The 8 crystals that contain antimony below are listed with their density and volume per atom, computed by r2SCAN in VASP 6.6.1.

| crystal | structure | density (g/cm³) | volume per atom (Å³) |
|---|---|---|---|
| Al7Sb2As5 | R3m | 3.877 | 24.7 |
| ZnSbAsO | P4/nmm | 6.778 | 17.0 |
| Cs2AuSbCl6 | Fm-3m | 4.341 | 30.5 |
| YSb | zinc blende | 4.186 | 41.8 |
| Mo3Sb7 | Im-3m | 8.503 | 22.3 |
| Ba2AgSbO6 | I4/m | 6.832 | 14.6 |
| Al6GaSbAs6 | Cm | 4.013 | 23.7 |
| V3Rh12Sb | Im-3m | 11.270 | 13.9 |

Extremes of density: maximum 11.270 g/cm³ (V3Rh12Sb), minimum 3.877 g/cm³ (Al7Sb2As5). Crystals with a larger volume per atom tend to have a lower density. A deviation: Cs2AuSbCl6 has volume per atom 30.5 Å³ and density 4.341 g/cm³, while Al6GaSbAs6 has volume per atom 23.7 Å³ and density 4.013 g/cm³. Although the volume per atom of Cs2AuSbCl6 is larger, its density is higher. Although its volume per atom is larger, Cs2AuSbCl6 is denser than Al6GaSbAs6. The reason is the mean atomic mass, which is 79.7 u for Cs2AuSbCl6 and 57.4 u for Al6GaSbAs6.